This table gives layer spacing and maximum atomic spin moment for 7 sheets that contain chlorine. Calculations done in the unnamed code at the rVV10 level.

```
crystal      form  layer spacing (Å)  max. spin moment of an atom (μB)
MnZnCl4  2 layers               5.79                               4.4
MnCl3    2 layers               5.79                               3.4
CoCl2    2 layers               5.71                               2.5
CrCl3    2 layers               5.72                               2.6
TiGaCl6  2 layers               5.75                               0.6
MnFeCl4  2 layers               5.81                               4.3
FeCl3    3 layers               5.75                               3.8
```

Maximum atomic spin moment and layer spacing tend to rise together here. There are exceptions. Compare CrCl3 and TiGaCl6. CrCl3 has the larger maximum atomic spin moment, 2.6 μB against 0.6 μB. But its layer spacing is smaller, 5.72 Å against 5.75 Å. 3 crystals contain manganese. Their mean layer spacing is 5.80 Å. The others average 5.73 Å.